Maximum atomic spin moment and density of states near the Fermi level for a set of crystals that contain chromium

This table summarizes calculated values of maximum atomic spin moment and density of states near the Fermi level for 13 crystals that contain chromium. Each value comes from LDA, as implemented in FLEUR. The crystal structures entering these calculations had been relaxed with PBE in a prior step.

```json
[
  {"crystal": "CrH2 (fluorite)", "max. spin moment of an atom (μB)": 0.000, "DOS within 0.2 eV of the Fermi level (states/eV per atom)": 0.7},
  {"crystal": "TiCr2Ge6 (C222)", "max. spin moment of an atom (μB)": 0.440, "DOS within 0.2 eV of the Fermi level (states/eV per atom)": 0.7},
  {"crystal": "CrMoB4 (Immm)", "max. spin moment of an atom (μB)": 1.089, "DOS within 0.2 eV of the Fermi level (states/eV per atom)": 0.6},
  {"crystal": "CrMoC2 (R-3m)", "max. spin moment of an atom (μB)": 1.359, "DOS within 0.2 eV of the Fermi level (states/eV per atom)": 0.8},
  {"crystal": "Zr2HfCrN4 (R3m)", "max. spin moment of an atom (μB)": 1.857, "DOS within 0.2 eV of the Fermi level (states/eV per atom)": 0.3},
  {"crystal": "ZrCrRu2 (P4/mmm)", "max. spin moment of an atom (μB)": 1.879, "DOS within 0.2 eV of the Fermi level (states/eV per atom)": 1.1},
  {"crystal": "Cr3Fe3Sn2 (P-6m2)", "max. spin moment of an atom (μB)": 1.995, "DOS within 0.2 eV of the Fermi level (states/eV per atom)": 0.9},
  {"crystal": "Ta2CrN3 (Immm)", "max. spin moment of an atom (μB)": 2.178, "DOS within 0.2 eV of the Fermi level (states/eV per atom)": 0.6},
  {"crystal": "Cr2CuS4 (P2/m)", "max. spin moment of an atom (μB)": 2.412, "DOS within 0.2 eV of the Fermi level (states/eV per atom)": 0.6},
  {"crystal": "CrTe (NiAs type)", "max. spin moment of an atom (μB)": 3.188, "DOS within 0.2 eV of the Fermi level (states/eV per atom)": 1.3},
  {"crystal": "CrAu4 (I4/m)", "max. spin moment of an atom (μB)": 3.398, "DOS within 0.2 eV of the Fermi level (states/eV per atom)": 0.6},
  {"crystal": "MnCrTe2 (Imm2)", "max. spin moment of an atom (μB)": 3.691, "DOS within 0.2 eV of the Fermi level (states/eV per atom)": 0.7},
  {"crystal": "MnCrSe2 (Imm2)", "max. spin moment of an atom (μB)": 3.753, "DOS within 0.2 eV of the Fermi level (states/eV per atom)": 0.7}
]
```

For these crystals, the density of states near the Fermi level and the maximum atomic spin moment appear to vary independently of one another.